In this experiment the formation energy, density and lattice parameter a of 11 crystals of space group P422 were computed with PET-MAD-S 1.6, and UPET 0.3.1 was used for all runs. The table collects the results.

```
crystal     formation energy (eV/atom)  density (g/cm³)  a (Å)
WGeTe8                            0.12             6.52  6.509
TaNbTe8                          -0.33             7.08  6.634
Al8Cu2PtIr                       -0.46             6.63  6.057
TaNbS8                           -0.70             4.68  5.526
SrAl4PbTe8                       -0.79             5.10  8.290
BaAl4PbTe8                       -0.82             5.11  8.435
ZrHfGe2S8                        -0.94             4.82  6.407
ZrHfSi2S8                        -1.07             4.34  6.359
ZrHfTa2S8                        -1.17             6.20  6.296
CaAl4PbS8                        -1.39             3.20  7.317
ZrHfTi2S8                        -1.43             4.38  6.281
```

In most pairs of crystals, the one with the higher density also has the higher formation energy. The density of ZrHfTa2S8 is higher than that of TaNbS8, 6.20 g/cm³ compared with 4.68 g/cm³, and still its formation energy is lower: -1.17 eV/atom for ZrHfTa2S8, -0.70 eV/atom for TaNbS8. For the 6 crystals that contain sulfur, the formation energy averages -1.12 eV/atom. The others average -0.46 eV/atom.